The density of states near the Fermi level and work function in this table were calculated for 6 films with (0001) faces with PW91. The calculations were run in VASP 6.6.1. The calculations start from structures that had been relaxed beforehand with PBEsol.

| crystal | crystal structure | film | DOS within 0.2 eV of the Fermi level (states/eV per atom) | work function (eV) |
|---|---|---|---|---|
| Co2Ru(0001) | – | 12 Å, Ru at the surface | 1.193 | 5.3 |
| NbSi2(0001) | P6_222 | 6.6 Å | 0.900 | 4.1 |
| Co2Pd(0001) | – | 12 Å, Pd at the surface | 0.905 | 5.1 |
| Co(0001) | – | 12 Å, Co at the surface | 0.894 | 5.1 |
| Co2Ir(0001) | – | 12 Å, Ir at the surface | 1.098 | 5.4 |
| Zr3Hf(0001) | P6_3/mmc | 10.2 Å | 1.459 | 4.3 |

Among these crystals, Co2Ir(0001) has the largest work function, at 5.4 eV, and NbSi2(0001) the smallest, at 4.1 eV. For the crystals listed, the density of states near the Fermi level and the work function appear to be unrelated in any clear way. Although their densities of states near the Fermi level are close (0.900 states/eV per atom for NbSi2(0001), 0.894 states/eV per atom for Co(0001)), the work functions of NbSi2(0001) and Co(0001) differ clearly: 4.1 eV against 5.1 eV.